Calculated density of states near the Fermi level, elastic constant C12, longitudinal speed of sound and shear modulus for crystals of space group P4/mmm that contain tin

Using VASP at the PBEsol level, we computed the density of states near the Fermi level, elastic constant C12, longitudinal speed of sound and shear modulus of 10 crystals of space group P4/mmm that contain tin. The table collects these results.

```
crystal	DOS within 0.2 eV of the Fermi level (states/eV per atom)	C12 (GPa)	longitudinal speed of sound (km/s)	shear modulus (GPa)
AuPdSn4	0.394	86	3.272	9.17
NiAu2Sn	0.643	141	3.541	24.56
MnSn2	0.696	39	3.537	24.76
Cd3SnSe4	0.166	60	3.911	28.99
CdSnS2	0.189	70	4.430	30.90
ZnCdSn2O4	0.179	96	4.912	35.92
AuPd2Sn	0.628	136	4.033	37.58
CuPd2Sn	0.391	134	4.675	53.65
NiPt2Sn	0.396	179	4.552	81.67
Co2NiSn	1.323	163	5.559	83.19
```

Of the crystals in the table, Co2NiSn has the highest longitudinal speed of sound, 5.559 km/s, and AuPdSn4 has the lowest, 3.272 km/s. Crystals with a higher shear modulus mostly have a higher longitudinal speed of sound as well, although this is a tendency rather than a strict rule.

The tendency does not hold for NiPt2Sn and ZnCdSn2O4. The shear modulus of NiPt2Sn is higher, 81.67 GPa against 35.92 GPa, but its longitudinal speed of sound, 4.552 km/s, is lower than that of ZnCdSn2O4, 4.912 km/s. Split the table into the 3 crystals that contain gold and the rest. The mean longitudinal speed of sound is 3.615 km/s in the first group and 4.511 km/s in the second.